Calculated values of the volume per atom, band gap and density are given below for 14 crystals that contain caesium. They were obtained with r2SCAN, using VASP. The column of mean atomic masses is derived from the formulae and does not depend on the calculations.

```
crystal       structure  mean atomic mass (u)  volume per atom (Å³)  band gap (eV)  density (g/cm³)
CsLaBi2O7        P4/mmm                  72.9                17.517            0.0            6.910
Cs5KS6             Amm2                  74.7                38.567            1.9            3.215
Cs3As2I9          P-3m1                 120.8                43.689            1.5            4.590
CsAl2AgO4         P-6m2                  44.8                13.098            0.0            5.685
CsPbBr3            Pnma                 116.0                38.459            3.3            5.007
CsInMo2O8         P-3m1                  47.3                20.239            4.6            3.881
CsSb         P2_12_12_1                 127.3                48.434            0.8            4.365
CsAgMoS4          F-43m                  66.4                43.800            2.1            2.518
Cs2LiLuCl6        Fm-3m                  66.0                28.155            5.8            3.895
CsAuC2N2            R-3                  63.7                28.551            3.7            3.702
Cs2YAuI6         P4/mmm                 131.3                45.864            0.0            4.754
CsSb2       cubic Laves                 125.5                35.424            0.0            5.882
Cs2PdAs2           Cmcm                 104.4                34.462            1.1            5.031
Cs2PdI6           Fm-3m                 126.0                42.496            0.2            4.922
```

The values of the volume per atom extend from 13.098 Å³, obtained for CsAl2AgO4, up to 48.434 Å³, obtained for CsSb. The mean atomic mass and the volume per atom are broadly related in the same sense, a higher mean atomic mass usually going with a larger volume per atom. An exception is provided by CsSb2 and CsAgMoS4. The mean atomic mass is higher for CsSb2, at 125.5 u compared with 66.4 u, yet the volume per atom of CsSb2 is smaller, at 35.424 Å³ compared with 43.800 Å³. The mean volume per atom is 16.951 Å³ among the 3 crystals that contain oxygen and 38.900 Å³ among the remaining ones. For CsAgMoS4 and Cs2LiLuCl6 the mean atomic mass is practically the same, 66.4 u against 66.0 u. The volume per atom, however, is 43.800 Å³ in the one case and 28.155 Å³ in the other.